**Calculated change in volume per atom and distance to the site's neighbours of point defects in crystals that contain gallium**

Using PET-OMAD-S as implemented in UPET, the change in volume per atom and distance to the site's neighbours of 7 point defects in crystals that contain gallium were calculated. The results are shown below.

| crystal | crystal structure | defect | change in volume (%) | mean distance to neighbours (Å) |
|---|---|---|---|---|
| Ga3InN4 | P3m1 | 8.33% Sn | 2.2 | 2.078 |
| AlGa3P4 | Amm2 | S-doped, cell of 32 atoms | 0.1 | 2.443 |
| GaAlSb2 | Pmc2_1 | Si-doped, cell of 32 atoms | -0.4 | 2.611 |
| GaIn2Sb3 | P3m1 | 8.33% Si | -1.2 | 2.613 |
| Nb3Ga2 | P4/mbm | Sc-doped, cell of 30 atoms | 0.7 | 2.706 |
| AlGa2Sb2As | P3m1 | Sn-doped, cell of 24 atoms | 1.8 | 2.735 |
| GaInSe2 | P4/mmm | 25% Si | -0.1 | 2.738 |

The distance to the site's neighbours is largest for GaInSe2 with 25% Si and smallest for Ga3InN4 with 8.33% Sn, with values of 2.738 Å and 2.078 Å. The change in volume per atom does not follow the distance to the site's neighbours in any clear way here. Sn-doped AlGa2Sb2As and GaInSe2 with 25% Si have nearly the same distance to the site's neighbours, 2.735 Å and 2.738 Å, but clearly different changes in volume per atom, 1.8 % and -0.1 %.